## Crystals of three elements: calculated shear modulus and minimum optical phonon frequency

We report the shear modulus and minimum optical phonon frequency of 9 crystals of three elements, calculated at the PBEsol level with GPAW 26.7.0.

```
crystal   structure  shear modulus (GPa)  min. optical phonon at Γ (cm⁻¹)
LaLuF6         P2/m                34.20                           −74.57
TiSiC2          R3m                63.88                           163.62
LiLaAg2      P4/mmm                18.04                           −40.87
AlNiRu         P3m1                94.36                           121.35
Lu2YF9        P-3m1                45.04                            32.08
Ru4Si3Ge         R3               104.39                           147.81
Sn4Te3Se     P4/mmm                29.89                           −46.99
LaYO3          P3m1                39.79                           119.51
BaTiS3          R3m                34.84                            75.67
```

Values of the minimum optical phonon frequency range from −74.57 cm⁻¹ for LaLuF6 to 163.62 cm⁻¹ for TiSiC2. A higher minimum optical phonon frequency is, for the most part, accompanied by a higher shear modulus. Comparing LiLaAg2 with LaLuF6 illustrates a departure from the trend. With a minimum optical phonon frequency of −40.87 cm⁻¹ against −74.57 cm⁻¹, LiLaAg2 might be expected to follow the pattern, yet its shear modulus of 18.04 GPa is lower than the 34.20 GPa found for LaLuF6. The phonon frequencies are tabulated with imaginary values shown as negative numbers. Any such value indicates instability of the structure in its present form.